## Comparison of band gap and mean nearest-neighbour distance across films that contain tellurium

Calculations with r2SCAN+D3(BJ)-ATM in the unnamed plane-wave code gave the band gap and mean nearest-neighbour distance of the 7 films that contain tellurium shown below.

| crystal | crystal structure | film | band gap (eV) | mean nearest-neighbour distance (Å) |
|---|---|---|---|---|
| ZnHg2TeS2(100) | Imm2 | 8.6 Å | 1.482 | 2.4047 |
| Pd3PtTe2Se2(10-10) | – | 7 Å, Se at the surface | 0.000 | 2.6715 |
| ZnHg2Te2S(010) | – | 13 Å, S at the surface | 0.539 | 2.5407 |
| Sc6TeO12(11-20) | R-3 | 9.2 Å | 3.803 | 1.9616 |
| Pd3PtTe4(10-10) | – | 7 Å, Te at the surface | 0.000 | 2.7160 |
| ZnHg2Te3(010) | – | 13 Å, Te at the surface | 0.948 | 2.6793 |
| ZnHg2Te2Se(010) | – | 13 Å, Se at the surface | 0.728 | 2.5958 |

A larger mean nearest-neighbour distance generally goes with a smaller band gap. Compare ZnHg2Te3(010) and ZnHg2Te2S(010). The mean nearest-neighbour distance is larger for ZnHg2Te3(010) (2.6793 Å) than for ZnHg2Te2S(010) (2.5407 Å), while the band gap is larger for ZnHg2Te3(010) (0.948 eV) than for ZnHg2Te2S(010) (0.539 eV). No crystal in the table exceeds the mean nearest-neighbour distance of Pd3PtTe4(10-10), which is 2.7160 Å. None falls below that of Sc6TeO12(11-20), which is 1.9616 Å.